## Films with (100) faces: minimum direct gap, ionisation energy and mean nearest-neighbour distance

This screening covers 9 films with (100) faces. For each crystal, the minimum direct gap, ionisation energy and mean nearest-neighbour distance were computed at the HSE06 level using the unnamed code.

```
crystal         crystal structure    film  minimum direct gap (eV)  ionisation energy (eV)  mean nearest-neighbour distance (Å)
AgSbS(100)                   Pnma  12.3 Å                    1.399                    5.16                               2.4504
ZnHgSe2(100)               Pna2_1  10.7 Å                    1.671                    6.04                               2.4702
CdAg2SiS4(100)              I-42m  13.8 Å                    1.708                    6.64                               2.2564
CdHgS2(100)                Pna2_1  10.8 Å                    1.813                    6.28                               2.4827
Ag2SiSe3(100)              Cmc2_1  12.0 Å                    2.187                    6.00                               2.3745
Mg2AlAgS4(100)              I-42m   8.5 Å                    2.618                    6.91                               2.2945
Ag3AsS4(100)               Pmn2_1   3.9 Å                    2.718                    6.10                               2.2481
Sr5TeSe4(100)                I4/m  19.9 Å                    2.945                    4.95                               3.0769
ScHfTaO6(100)              P4_2nm   7.2 Å                    5.176                    8.72                               1.9487
```

Of all crystals listed, Sr5TeSe4(100) has the largest mean nearest-neighbour distance (3.0769 Å). ScHfTaO6(100) has the smallest mean nearest-neighbour distance (1.9487 Å). There is an inverse tendency between ionisation energy and mean nearest-neighbour distance. Crystals with a higher ionisation energy mostly show a smaller mean nearest-neighbour distance. An example against the trend is CdHgS2(100). Its ionisation energy of 6.28 eV exceeds the 6.00 eV of Ag2SiSe3(100). Its mean nearest-neighbour distance of 2.4827 Å is nonetheless larger than that of Ag2SiSe3(100), which is 2.3745 Å.